**On the band gap and volume per atom of crystals that contain yttrium**

Set out below are the band gap and volume per atom of 15 crystals that contain yttrium. Every value was calculated with VASP 6.6.1, using MS2.

| crystal | band gap (eV) | volume per atom (Å³) |
|---|---|---|
| LaYH6O6 (P-6) | 4.06 | 9.3 |
| LuYAl2O6 (R32) | 5.64 | 9.9 |
| LaYMgO4 (I4mm) | 3.01 | 12.7 |
| YIn3N4 (Pm-3m) | 0.00 | 13.2 |
| Y2ScAl2N5 (R3m) | 2.37 | 14.2 |
| YRh3C (Pm-3m) | 0.00 | 14.2 |
| Y2O3 (R-3c) | 4.74 | 14.5 |
| YRh3B (Pm-3m) | 0.00 | 14.5 |
| YIr2 (cubic Laves) | 0.00 | 17.6 |
| YGaRh3 (cubic perovskite) | 0.00 | 18.3 |
| Y4BiAsO4 (C2/m) | 0.00 | 19.0 |
| Y3InO (Pm-3m) | 0.00 | 21.5 |
| Y3ScO (Pm-3m) | 0.00 | 23.0 |
| YPbS2 (P4/mmm) | 0.00 | 23.6 |
| YAs (rock salt) | 0.00 | 24.4 |

The band gap and the volume per atom broadly move in opposite directions: where the one is larger, the other is usually smaller. Compare Y2O3 with YIn3N4. With 4.74 eV against 0.00 eV, Y2O3 has a larger band gap, yet its volume per atom of 14.5 Å³ is larger than the 13.2 Å³ of YIn3N4. The volume per atom ranges from 9.3 Å³ for LaYH6O6 to 24.4 Å³ for YAs.